We calculated the lattice parameter c and Fermi velocity for 9 crystals of the NiAs type with rev-vdW-DF2 in VASP, and the results are listed below.

| crystal | c (Å) | mean Fermi velocity (×10⁵ m/s) |
|---|---|---|
| SnTe | 7.8855 | 6.0 |
| GaTe | 7.1374 | 8.8 |
| FeTe | 5.0324 | 3.0 |
| ScSe | 6.6262 | 3.2 |
| CuTe | 5.3164 | 7.6 |
| AsS | 7.2179 | 8.6 |
| FeS | 5.0797 | 2.7 |
| MoP | 6.4311 | 5.8 |
| AlCu | 8.1213 | 7.7 |

As a general tendency, the lattice parameter c is larger where the Fermi velocity is higher. Here is one case that does not fit: the Fermi velocity is 8.8 ×10⁵ m/s for GaTe and 6.0 ×10⁵ m/s for SnTe, while the lattice parameter c is 7.1374 Å for GaTe and 7.8855 Å for SnTe, so GaTe has the smaller lattice parameter c of the two. The highest Fermi velocity belongs to GaTe (8.8 ×10⁵ m/s), and the lowest to FeS (2.7 ×10⁵ m/s). CuTe and AlCu have nearly the same Fermi velocity (7.6 ×10⁵ m/s and 7.7 ×10⁵ m/s), but clearly different values of the lattice parameter c: 5.3164 Å and 8.1213 Å.